**Table of band gap, formation energy and elastic constant C33 for crystals that contain oxygen**

The following table contains calculated band gap, formation energy and elastic constant C33 for 10 crystals that contain oxygen. The calculations were done with r2SCAN in the unnamed plane-wave code.

```
crystal     structure  band gap (eV)  formation energy (eV/atom)  C33 (GPa)
Rb2TaNbO6      P4/mmm           1.91                       −2.75      416.3
AlGa3O6            R3           4.20                       −2.37      402.3
LaNbSiGeO8      I-4m2           2.83                       −2.73      389.6
HfO2         P4_2/nmc           5.27                       −3.75      317.9
La2MnZnO6         R-3           2.38                       −2.90      294.4
HfCdO3            R3c           3.06                       −2.76      229.8
AlPO4             I-4           6.50                       −2.85       66.6
KNa2AuO2         I4mm           2.44                       −1.19       61.8
KNa2CuO2         I4mm           2.01                       −1.23       56.3
SiO2         P4_12_12           6.34                       −3.01       46.7
```

In this set, the elastic constant C33 is highest for Rb2TaNbO6 and lowest for SiO2. Within this set, the elastic constant C33 and the band gap vary without any evident connection.

Calculations of this kind cannot tell whether every crystal listed here can be synthesised, and some are known only as computed structures.